The band gaps of crystals of two elements

The band gaps of 9 crystals of two elements were calculated with PBEsol by means of VASP 6.6.1. The values are reported in the table below. All calculations were performed on structures that had been relaxed with PBE+D3(BJ) beforehand. The mean atomic mass is included for comparison. It is obtained from the formula rather than from the calculations.

```
crystal            mean atomic mass (u)  band gap (eV)
MoN (P6_3mc)                         55           0.00
ZrTe2 (CdI2 type)                   115           0.00
NbS2 (P6_3mc)                        52           0.00
TiSe2 (CdI2 type)                    69           0.00
Bi2Te3 (R-3m)                       160           0.19
GeP (C2/m)                           52           0.27
GaSe (P-6m2)                         74           0.66
MoS2 (P6_3/mmc)                      53           0.73
HfCl4 (P2/c)                         64           3.81
```

The band gap and the mean atomic mass do not appear to be related in any clear way for the crystals listed here.